**Results for point defects in crystals that contain tin, distance to the site's neighbours and change in volume per atom**

What follows is a table of distance to the site's neighbours and change in volume per atom for 15 point defects in crystals that contain tin, computed with MACE-MPA-0+D3(BJ) in MACE.

\begin{tabular}{lrrrr}
\hline
crystal & crystal structure & defect & mean distance to neighbours (Å) & change in volume (\%) \\
\hline
Ti2SnS6 & P-3m1 & 16.7\% Bi & 3.065 & 5.2 \\
HfSnSe3S & P3m1 & Sb-doped, cell of 24 atoms & 2.955 & -1.5 \\
Ga4SnSb2Se & I-42m & Te-doped, cell of 32 atoms & 2.738 & 0.4 \\
FeAg2SnS4 & Fmm2 & Bi-doped, cell of 32 atoms & 2.682 & 0.7 \\
ZrSn2SeS5 & P3m1 & 5\% As & 2.671 & 1.3 \\
SnSeS & P3m1 & Sb-doped, cell of 24 atoms & 2.659 & 0.7 \\
HfSnS4 & P3m1 & 25\% P & 2.594 & -0.4 \\
TiSnSe4 & P3m1 & V-doped, cell of 24 atoms & 2.562 & -0.8 \\
Sn4Se3S5 & Pm & 12.5\% Nb & 2.543 & -1.4 \\
ZrSnSe2S2 & P3m1 & Ga-doped, cell of 24 atoms & 2.513 & -4.0 \\
SnS2 & CdI2 type & Al-doped, −1.6\% biaxial strain in the (0001) plane, cell of 54 atoms & 2.454 & -0.3 \\
SnC & zinc blende & 12.5\% B & 2.183 & 0.8 \\
Cs4SnS4 & P-43m & N-doped, cell of 36 atoms & 2.107 & 1.7 \\
Cd2GeSn2O8 & C2/m & V-doped, cell of 26 atoms & 1.984 & -2.1 \\
Mg2SiSnO6 & R3 & Fe-doped, cell of 40 atoms & 1.977 & 2.1 \\
\hline
\end{tabular}

Of all entries, Ti2SnS6 with 16.7% Bi shows the largest distance to the site's neighbours, 3.065 Å, and Fe-doped Mg2SiSnO6 the smallest, 1.977 Å. For these crystals, knowing the change in volume per atom tells you little about the distance to the site's neighbours. For the 10 entries that contain sulfur, the mean distance to the site's neighbours comes to 2.624 Å. The remaining crystals average 2.289 Å.